**Calculated outward shift of the neighbours, defect formation energy, maximum shift of a host atom and maximum gap near the Fermi level of point defects in crystals that contain silicon**

Each row gives the calculated outward shift of the neighbours, defect formation energy, maximum shift of a host atom and maximum gap near the Fermi level for one of 11 point defects in crystals that contain silicon. The calculations used r2SCAN, run in VASP 6.6.1.

| crystal | crystal structure | defect | mean outward shift of neighbours (Å) | defect formation energy (eV) | max. shift of a host atom (Å) | max. gap near the Fermi level (eV) |
|---|---|---|---|---|---|---|
| Si11Sn | Cm | Sn-on-Si antisite (site 7 of 11), cell of 36 atoms | 0.16 | -1.36 | 0.2 | 0.249 |
| SiGe3 | P2_1/m | Ge-on-Si antisite, cell of 32 atoms | 0.04 | 0.08 | 0.0 | 0.258 |
| Zr3SiO8 | P-43m | Zr vacancy, cell of 47 atoms | -0.02 | 16.68 | 0.3 | 3.056 |
| Si2GeN4 | P2_1/m | N vacancy (site 2 of 4), cell of 27 atoms | -0.07 | 4.01 | 0.1 | 1.120 |
| Si3N4 | P6_3/m | N vacancy (site 2 of 2), cell of 41 atoms | -0.08 | 6.37 | 0.1 | 2.635 |
| Ge2SiN4 | P2_1/m | Si-on-Ge antisite (site 2 of 2), cell of 28 atoms | -0.08 | -2.56 | 0.1 | 3.474 |
| TiSiC2 | P3m1 | C-on-Si antisite (site 1 of 2), cell of 32 atoms | -0.18 | 5.04 | 0.2 | 1.163 |
| HfSiC2 | R3m | Si-on-Hf antisite, cell of 28 atoms | -0.18 | 0.35 | 0.2 | 1.615 |
| SiC | wurtzite | C-on-Si antisite, cell of 36 atoms | -0.19 | 3.19 | 0.2 | 2.571 |
| Na2SiO3 | Cmc2_1 | O vacancy (4-fold site), cell of 35 atoms | -0.23 | 6.18 | 0.3 | 4.063 |
| SiGeO4 | Pc | O vacancy (site 4 of 4), cell of 23 atoms | -0.27 | 3.23 | 0.5 | 4.846 |

No crystal in the table exceeds the maximum gap near the Fermi level of the O vacancy in SiGeO4, which is 4.846 eV. None falls below that of the Sn-on-Si antisite in Si11Sn, which is 0.249 eV. Where the outward shift of the neighbours is larger, the maximum gap near the Fermi level is mostly smaller. Compare the Zr vacancy in Zr3SiO8 and the C-on-Si antisite in TiSiC2. The outward shift of the neighbours is larger for the Zr vacancy in Zr3SiO8 (-0.02 Å) than for the C-on-Si antisite in TiSiC2 (-0.18 Å), while the maximum gap near the Fermi level is larger for the Zr vacancy in Zr3SiO8 (3.056 eV) than for the C-on-Si antisite in TiSiC2 (1.163 eV).